For 11 point defects in crystals that contain oxygen we calculated the maximum gap near the Fermi level and maximum atomic spin moment with PBE0, using VASP. The results are collected in the table below. Structural relaxation had been performed separately, using r2SCAN, before the properties were calculated.

```
crystal    crystal structure                                      defect  max. gap near the Fermi level (eV)  max. spin moment of an atom (μB)
Sr2NiMoO6               I4/m                                     16.7% N                                1.46                              0.97
ZrGeO4                I4_1/a                  Ta-doped, cell of 24 atoms                                3.68                              0.77
LuYTa2O8                  C2                   W-doped, cell of 24 atoms                                2.90                              0.76
BaSnP2O8                C2/m                                      25% Si                                4.09                              0.67
SnSiO4                    Pc                                     12.5% N                                3.96                              0.60
Mg2TiSiO6                 R3         Mg-on-Ti antisite, cell of 40 atoms                                4.22                              0.34
Mg5ZnO6                 C2/m  Mg vacancy (site 1 of 3), cell of 23 atoms                                4.63                              0.33
K2MoO4                spinel                                     12.5% V                                4.13                              0.27
MgScGaO4                 R3m                  Li-doped, cell of 28 atoms                                4.58                              0.23
LiSiBO4                  I-4                  Zn-doped, cell of 35 atoms                                6.86                              0.17
CaSnO3                   R-3                                    12.5% Ga                                4.24                              0.15
```

Sr2NiMoO6 with 16.7% N shows the largest maximum atomic spin moment (0.97 μB) and CaSnO3 with 12.5% Ga the smallest (0.15 μB). Broadly speaking, the maximum atomic spin moment and the maximum gap near the Fermi level move in opposite directions: where the former is larger, the latter is usually smaller. This tendency is not without exceptions. The Mg vacancy in Mg5ZnO6 has a larger maximum atomic spin moment than CaSnO3 with 12.5% Ga (0.33 μB against 0.15 μB), yet its maximum gap near the Fermi level is larger (4.63 eV against 4.24 eV). Separating the table into the 3 crystals that contain magnesium and the others gives mean maximum atomic spin moments of 0.30 μB and 0.55 μB respectively.